Below are 9 crystals of two elements. Their volume per atom and density were computed at the PBEsol level with GPAW. The mean atomic mass is not a calculated result. It follows directly from the chemical formula.

| crystal | structure | volume per atom (Å³) | mean atomic mass (u) | density (g/cm³) |
|---|---|---|---|---|
| Hf2S | P6_3/mmc | 18.90 | 129.68 | 11.4 |
| Ta2V | Fmmm | 16.28 | 137.61 | 14.0 |
| MgTl3 | P6_3/mmc | 26.21 | 159.36 | 10.1 |
| TiN | Cm | 10.33 | 30.94 | 5.0 |
| NaAg2 | cubic Laves | 20.14 | 79.58 | 6.6 |
| NiS | zinc blende | 15.35 | 45.38 | 4.9 |
| AgF | CsCl type | 12.93 | 63.43 | 8.1 |
| HfPb2 | Cmcm | 24.31 | 197.63 | 13.5 |
| CuS | P6_3mc | 17.03 | 47.80 | 4.7 |

Look at the column for the volume per atom. Its largest entry, 26.21 Å³, is that of MgTl3. Its smallest entry, 10.33 Å³, is that of TiN. Compare any two crystals in the table. In most cases, the one with the higher mean atomic mass also has the larger volume per atom. Ta2V and NaAg2 run against this tendency. Although Ta2V has the higher mean atomic mass (137.61 u, compared with 79.58 u for NaAg2), its volume per atom of 16.28 Å³ is smaller than the 20.14 Å³ of NaAg2.